**Computed band gaps of crystals that contain lutetium**

For 15 crystals that contain lutetium, HSE06 calculations in VASP yield the band gaps shown in the table. The crystal structures come from an earlier relaxation with r2SCAN. The calculations do not produce the mean atomic mass. The formula determines it.

```
crystal     structure  mean atomic mass (u)  band gap (eV)
LuPO4        I4_1/amd                 44.99           8.03
LuYSi2O7         C2/m                 39.28           6.56
LuScTa2O8          C2                 59.15           5.45
LuYSc2O6          R32                 44.98           5.19
LuTaSiGeO8      I-4m2                 48.72           5.13
LuNbSiGeO8      I-4m2                 41.38           4.50
La2LuTaO7        Cmmm                 67.79           4.44
LaLuMgO4         I4mm                 57.45           4.36
LuAl2BiO6      P4/mmm                 53.39           4.23
Lu2Y2S3O3          C2                 67.19           4.12
LuScC3N6           Cm                 30.91           3.19
LuScAl2Se6     P2_1/c                 74.77           1.38
LuY3Ni4Sb4      P-43m                 96.96           0.46
LuTe          WC type                151.28           0.00
LuGa5Co        P4/mmm                 83.22           0.00
```

A higher mean atomic mass usually goes with a smaller band gap in this set. Compare LuScTa2O8 and LuScC3N6. The mean atomic mass of LuScTa2O8 is higher, 59.15 u against 30.91 u, yet its band gap of 5.45 eV is larger than the 3.19 eV of LuScC3N6. For the 10 crystals that contain oxygen, the band gap averages 5.20 eV. The rest average 1.01 eV. Calculations like these leave open whether every listed crystal can be made, and some exist only on paper.